Calculated longitudinal speed of sound, linear thermal expansion coefficient at 300 K and entropy at 298 K for crystals that contain indium

Calculated with PBEsol in VASP, the longitudinal speed of sound, linear thermal expansion coefficient at 300 K and entropy at 298 K of 17 crystals that contain indium are collected in the table below.

| crystal | longitudinal speed of sound (km/s) | linear thermal expansion at 300 K (×10⁻⁶/K) | entropy at 298 K (J/(K·mol of atoms)) |
|---|---|---|---|
| GaInCdTe4 (I-4) | 2.958 | 9.6 | 45.5 |
| AlInAg2Te4 (I-4) | 3.450 | 5.6 | 44.5 |
| GaIn2Sb3 (I-4m2) | 3.650 | 5.6 | 42.7 |
| In4Sb3P (P-43m) | 3.735 | 5.3 | 41.6 |
| GaIn2SbAs2 (I-4m2) | 3.968 | 5.7 | 39.4 |
| Sc2AlIn5 (I4/mmm) | 4.104 | 18.2 | 39.3 |
| InAlSb2 (P3m1) | 3.987 | 3.9 | 39.1 |
| In4BiP3 (P-43m) | 3.990 | 4.9 | 37.3 |
| ZrInNi2 (Heusler) | 5.175 | 11.8 | 36.7 |
| TiInCu2 (Heusler) | 4.996 | 13.1 | 35.5 |
| GaIn3P4 (P-4m2) | 5.039 | 4.7 | 30.9 |
| InBAs2 (R3m) | 4.567 | 5.3 | 30.0 |
| AlIn3P4 (P3m1) | 5.218 | 3.8 | 29.8 |
| Li2InRh (F-43m) | 4.268 | 14.3 | 28.9 |
| In2O3 (R-3c) | 5.897 | 6.2 | 21.2 |
| AlIn3N4 (Cm) | 6.101 | 3.6 | 20.0 |
| InAsO4 (I4_1/a) | 5.931 | 8.3 | 18.5 |

At 6.101 km/s, the longitudinal speed of sound of AlIn3N4 is the highest in the set, and at 2.958 km/s, that of GaInCdTe4 is the lowest. As the longitudinal speed of sound increases, the entropy at 298 K mostly decreases. Compare ZrInNi2 with Li2InRh: the longitudinal speed of sound is 5.175 km/s against 4.268 km/s, while the entropy at 298 K is 36.7 J/(K·mol of atoms) against 28.9 J/(K·mol of atoms), so ZrInNi2 has the higher entropy at 298 K despite the higher longitudinal speed of sound. Split by whether they contain antimony, the crystals differ in mean longitudinal speed of sound: 3.835 km/s for those 4, 4.746 km/s for the others.